# Calculated formation energy, transverse speed of sound, bulk modulus and longitudinal speed of sound of crystals of space group C2

Calculations with r2SCAN in the unnamed code have now been completed for 11 crystals of space group C2, and the table presents the resulting formation energy, transverse speed of sound, bulk modulus and longitudinal speed of sound.

| crystal | formation energy (eV/atom) | transverse speed of sound (km/s) | bulk modulus (GPa) | longitudinal speed of sound (km/s) |
|---|---|---|---|---|
| In2Au2SeS3 | -0.4551 | 1.37 | 22.92 | 2.45 |
| Li2In4Bi2Se3S | -0.6660 | 1.68 | 34.35 | 3.17 |
| Li2In4Bi2SeS3 | -0.6757 | 1.73 | 35.89 | 3.29 |
| Ge2SnO6 | -1.6649 | 1.89 | 31.67 | 3.43 |
| MgGa2Te2Se2 | -0.7563 | 2.00 | 34.09 | 3.55 |
| In2Cu2Se3S | -0.5817 | 2.11 | 64.09 | 4.20 |
| Al2GaInB2Sb6 | 0.1156 | 2.64 | 61.77 | 4.59 |
| LaYTa2O8 | -3.5269 | 2.98 | 150.25 | 5.62 |
| LuYTa2O8 | -3.5434 | 3.01 | 169.03 | 5.62 |
| Zn3SiGe2P6 | -0.2925 | 3.78 | 87.88 | 6.43 |
| Si3Ge3N8 | -0.6425 | 5.36 | 242.20 | 9.46 |

The data do not show any evident connection between the formation energy and the bulk modulus. The formation energy ranges from -3.5434 eV/atom for LuYTa2O8 to 0.1156 eV/atom for Al2GaInB2Sb6.